Band gaps for a set of crystals of space group P-4m2 that contain oxygen

This table gives calculated values of band gaps for 10 crystals of space group P-4m2 that contain oxygen. The calculations were done with TPSS in VASP. Note for beginners: the structures were not relaxed with the same method. That step was done beforehand with PBE. The mean atomic mass is fixed by the formula alone, so it does not depend on the calculations.

```
crystal  mean atomic mass (u)  band gap (eV)
HfGeO4                  52.52            1.1
BiSbO4                  65.79            0.0
ZrGeO4                  37.98            1.1
HfSnO4                  60.20            1.8
ZnCdO2                  52.45            0.0
HfTiO4                  48.39            2.5
ZrHf3O8                 62.89            4.5
ZrNbO4                  41.35            0.0
ZrHfO4                  55.62            4.4
HfPbO4                  74.95            0.4
```

The series HfGeO4 1.1 eV, HfSnO4 1.8 eV, HfPbO4 0.4 eV changes just one element, going down a group of the periodic table. The band gap, however, goes up at some steps and down at others. In this table, the band gap and the mean atomic mass show no clear relation to each other. Splitting the table in two is useful here: the 6 crystals that contain hafnium average 2.5 eV in band gap, and the others average 0.3 eV.